**Mean nearest-neighbour distance and elastic constant C11 for crystals of space group P4mm**

The data cover 11 crystals of space group P4mm. Their mean nearest-neighbour distance and elastic constant C11 were computed in UPET at the PET-OMat-S level. The mean atomic mass follows directly from the formula of each crystal.

\begin{tabular}{lrrr}
\hline
crystal & mean nearest-neighbour distance (Å) & mean atomic mass (u) & C11 (GPa) \\
\hline
Sr2SnBiP2 & 2.708 & 94.1 & 67.96 \\
Mn3Cu3Sn2 & 2.722 & 74.1 & 140.39 \\
Ni3Au5 & 2.633 & 145.1 & 166.30 \\
ZrTiS2 & 2.553 & 50.8 & 178.07 \\
Au5Pt3 & 2.849 & 196.3 & 220.62 \\
Al3NiCuRu & 2.541 & 50.7 & 223.94 \\
TaAlCoCu & 2.530 & 82.6 & 233.29 \\
NbRu2Mo & 2.605 & 97.7 & 263.24 \\
NbAlCuRh & 2.616 & 71.6 & 272.76 \\
CrFe2Ni & 2.444 & 55.6 & 306.88 \\
Hf2CrMoN4 & 2.136 & 70.1 & 402.41 \\
\hline
\end{tabular}

The mean nearest-neighbour distance mostly falls as the elastic constant C11 rises. Crystals with a higher elastic constant C11 usually show a smaller mean nearest-neighbour distance. NbAlCuRh and Al3NiCuRu go against this tendency. NbAlCuRh has the higher elastic constant C11 of the two (272.76 GPa against 223.94 GPa). Yet its mean nearest-neighbour distance is larger (2.616 Å against 2.541 Å). The comparison of Au5Pt3 with Sr2SnBiP2 gives another counterexample. For elastic constant C11, the values are 220.62 GPa for Au5Pt3 and 67.96 GPa for Sr2SnBiP2, so the elastic constant C11 of Au5Pt3 is higher. For mean nearest-neighbour distance, the values are 2.849 Å for Au5Pt3 and 2.708 Å for Sr2SnBiP2, so the mean nearest-neighbour distance of Au5Pt3 is larger. The highest elastic constant C11 in the table belongs to Hf2CrMoN4, at 402.41 GPa. The lowest belongs to Sr2SnBiP2, at 67.96 GPa.